Results for crystals of space group Pm-3m that contain boron: elastic constant C11, maximum zone-centre phonon frequency without LO shift and entropy at 298 K

Listed below are 9 crystals of space group Pm-3m that contain boron together with their elastic constant C11, maximum zone-centre phonon frequency without LO shift and entropy at 298 K, as obtained from calculations with PBEsol in Quantum ESPRESSO.

| crystal | C11 (GPa) | max. phonon at Γ, no LO shift (cm⁻¹) | entropy at 298 K (J/(K·mol of atoms)) |
|---|---|---|---|
| LaB6 | 488 | 1286.8 | 12 |
| Sc3PbB | 200 | 485.5 | 29 |
| Sc3TlB | 172 | 463.1 | 32 |
| CaB6 | 440 | 1287.8 | 12 |
| Sc3SnB | 209 | 488.4 | 27 |
| Ti3AlB | 330 | 722.4 | 23 |
| YRh3B | 384 | 544.0 | 29 |
| Sc3InB | 169 | 458.7 | 31 |
| SrB6 | 427 | 1227.7 | 12 |

In general, the maximum zone-centre phonon frequency without LO shift is higher where the elastic constant C11 is higher. The trend does not hold for all pairs. The elastic constant C11 of LaB6 is higher than that of CaB6 (488 GPa against 440 GPa), but its maximum zone-centre phonon frequency without LO shift is lower (1286.8 cm⁻¹ against 1287.8 cm⁻¹). The crystals LaB6 and Sc3InB mark the two ends of the range in elastic constant C11, with 488 GPa and 169 GPa, respectively.